# Computed maximum atomic spin moment and density of states near the Fermi level for point defects in crystals that contain cobalt

For 8 point defects in crystals that contain cobalt I have computed the maximum atomic spin moment and density of states near the Fermi level with LDA, using VASP. The results are collected in the table below. The geometries come from an earlier relaxation with PBEsol.

| crystal | crystal structure | defect | max. spin moment of an atom (μB) | DOS within 0.4 eV of the Fermi level (states/eV per atom) |
|---|---|---|---|---|
| Co3IrRu | Cm | 25% Cu | 1.08 | 1.530 |
| Ti5In2CoN2 | I4/mmm | 20% Zr | 0.00 | 0.972 |
| CaCo2As2 | I4/mmm | 10% Cu | 0.56 | 0.727 |
| Co3Rh | Cu3Au type | Au-doped, cell of 32 atoms | 1.57 | 1.532 |
| MnFe2Co4Ni5 | Pmmm | 25% Cu | 2.65 | 1.167 |
| Co2Cu | P-3m1 | Ni-doped, cell of 27 atoms | 1.51 | 0.971 |
| AlCo2 | P-3m1 | Co vacancy (next to 8 Co), cell of 35 atoms | 1.57 | 1.062 |
| CoSi | CsCl type | In-doped, cell of 32 atoms | 0.00 | 0.575 |

Of the crystals in the table, Au-doped Co3Rh has the highest density of states near the Fermi level, 1.532 states/eV per atom, and In-doped CoSi the lowest, 0.575 states/eV per atom. I find that density of states near the Fermi level and maximum atomic spin moment tend to rise together: where the density of states near the Fermi level is higher, the maximum atomic spin moment is usually larger as well. I note an exception in Co3IrRu with 25% Cu and the Co vacancy in AlCo2. Although Co3IrRu with 25% Cu has a higher density of states near the Fermi level (1.530 states/eV per atom) than the Co vacancy in AlCo2 (1.062 states/eV per atom), its maximum atomic spin moment of 1.08 μB is smaller than the 1.57 μB found for the Co vacancy in AlCo2.